### Crystals that contain manganese: volume per atom and maximum atomic spin moment

The table below holds calculated values of volume per atom and maximum atomic spin moment for 10 crystals that contain manganese. All of them come from LDA runs in CP2K.

| crystal | volume per atom (Å³) | max. spin moment of an atom (μB) |
|---|---|---|
| ZrMn2 (P6_3/mmc) | 13.4 | 1.0 |
| CsMn2P2 (I4/mmm) | 19.8 | 1.9 |
| MnGaFeAs (P2_1) | 12.3 | 2.1 |
| Mn2CoNiP2 (Pmn2_1) | 10.6 | 2.6 |
| MnNi2P (Heusler) | 10.7 | 3.5 |
| CaMnPb (P4/nmm) | 23.9 | 4.1 |
| MnZnTe2 (Cm) | 28.0 | 4.5 |
| Mn2FeC6N6 (P-31m) | 12.4 | 4.6 |
| MnCdTe2 (R3m) | 31.5 | 4.7 |
| MnAlF5 (Immm) | 11.7 | 4.9 |

Across these crystals, the volume per atom does not follow the maximum atomic spin moment in any clear way.